Table of mean nearest-neighbour distance, Fermi velocity and formation energy for crystals that contain tantalum

For 10 crystals that contain tantalum, the mean nearest-neighbour distance, Fermi velocity and formation energy were calculated with TPSS in VASP. The results are listed in the table below. The mean atomic mass is obtained from the formula alone and is not an outcome of the calculations.

```
crystal   structure  mean nearest-neighbour distance (Å)  mean Fermi velocity (×10⁵ m/s)  mean atomic mass (u)  formation energy (eV/atom)
HfTa         P4/mmm                               2.9215                             4.4                   180                       0.201
TiTa         P4/mmm                               2.7782                             3.5                   114                       0.132
TiTaIrMo      F-43m                               2.7306                             4.8                   129                      -0.583
HfTaGe2      P4/mmm                               2.6433                             5.1                   126                      -0.255
HfTaB2       P4/mmm                               2.3421                             7.7                    95                      -0.567
ZrTaC2       P4/mmm                               2.2850                             7.6                    74                      -0.881
TaN       rock salt                               2.2079                             9.5                    97                      -0.891
TiTaC2       P4/mmm                               2.2014                             6.9                    63                      -0.911
TaMoN          P3m1                               2.1466                             5.5                    97                      -0.450
TaSiC2         P3m1                               1.9605                             3.3                    58                       0.044
```

Sorted by Fermi velocity, the crystals fall roughly into the reverse order by formation energy. A higher Fermi velocity usually comes with a lower formation energy. The tendency does not hold for HfTa and TaSiC2. The Fermi velocity of HfTa, 4.4 ×10⁵ m/s, is higher than that of TaSiC2, 3.3 ×10⁵ m/s, but its formation energy, 0.201 eV/atom, is higher than the 0.044 eV/atom of TaSiC2. The Fermi velocity is highest for TaN (9.5 ×10⁵ m/s) and lowest for TaSiC2 (3.3 ×10⁵ m/s).